# Crystals of four elements: density of states near the Fermi level, degree of spin polarisation near the Fermi level and net spin moment per atom

The density of states near the Fermi level, degree of spin polarisation near the Fermi level and net spin moment per atom of 7 crystals of four elements were computed with PBEsol in FLEUR MaX-R8.1. The table collects the results. Structural relaxation had been done with PBE before these calculations. The mean atomic mass follows directly from the formula and was not calculated.

| crystal | structure | DOS within 0.2 eV of the Fermi level (states/eV per atom) | degree of spin polarisation (%) | net moment per atom (μB) | mean atomic mass (u) |
|---|---|---|---|---|---|
| Mn3CoNiPd | P4mm | 0.53 | 11.2 | 2.26 | 64.8 |
| FeRe2SnC | P4/mmm | 0.96 | 41.0 | 0.24 | 111.8 |
| MnFe2CoNi2 | P2/m | 0.75 | 44.9 | 1.97 | 57.2 |
| MnFe2Co2Ni | P4/mmm | 0.95 | 54.8 | 2.15 | 57.2 |
| TaNbMn2Ru4 | R-3m | 0.75 | 71.0 | 1.02 | 98.5 |
| Ba2CoMoO6 | Fm-3m | 0.46 | 100.0 | 0.30 | 52.6 |
| Ba2FeMoO6 | Fm-3m | 0.20 | 100.0 | 0.40 | 52.2 |

In general, a higher mean atomic mass goes with a higher density of states near the Fermi level, with some exceptions. Mn3CoNiPd and MnFe2CoNi2 go against this tendency. The mean atomic mass of Mn3CoNiPd is higher (64.8 u against 57.2 u), yet its density of states near the Fermi level is lower (0.53 states/eV per atom against 0.75 states/eV per atom). The density of states near the Fermi level is highest for FeRe2SnC and lowest for Ba2FeMoO6.